## Electron affinity and minimum direct gap of films that contain aluminium

The table lists the electron affinity and minimum direct gap of 11 films that contain aluminium. All values were calculated with SCAN in VASP 6.6.1. Before these calculations, all structures had been relaxed with r2SCAN.

```
crystal           crystal structure    film  electron affinity (eV)  minimum direct gap (eV)
Al2O3(11-20)                    R3m   4.5 Å                     3.1                     3.75
GaAlAs2(100)                 Pmn2_1   4.0 Å                     3.7                     2.05
Al3Ga2As5(11-20)                R3m   4.0 Å                     3.7                     2.24
TaAlO4(001)                    P2/c   9.8 Å                     3.7                     3.41
AlIn2SbAs2(100)                Imm2   8.7 Å                     3.9                     1.14
AlSb(110)               zinc blende   8.8 Å                     4.1                     1.50
Al2SiGeO7(010)                   Cm   7.8 Å                     4.2                     3.60
Al5As3P2(100)                 I-4m2   7.9 Å                     4.2                     1.97
AlP(110)                zinc blende  17.4 Å                     4.5                     1.84
Al2BAsP2(100)                  Imm2   7.3 Å                     4.6                     1.26
Al3Ga2Sb5(100)                 Imm2   6.5 Å                     4.8                     0.41
```

Al2O3(11-20) shows the largest minimum direct gap in the table, with 3.75 eV. Al3Ga2Sb5(100) lies at the other end, with 0.41 eV. The data show a tendency for the electron affinity and the minimum direct gap to move in opposite directions. A crystal with a larger electron affinity mostly has a smaller minimum direct gap. The trend does not hold for Al2SiGeO7(010) relative to GaAlAs2(100). The electron affinity is larger for Al2SiGeO7(010) (4.2 eV) than for GaAlAs2(100) (3.7 eV). The minimum direct gap of Al2SiGeO7(010) (3.60 eV) is nonetheless larger than that of GaAlAs2(100) (2.05 eV). The mean minimum direct gap is 3.59 eV over the 3 crystals that contain oxygen. Over all other crystals it is 1.55 eV.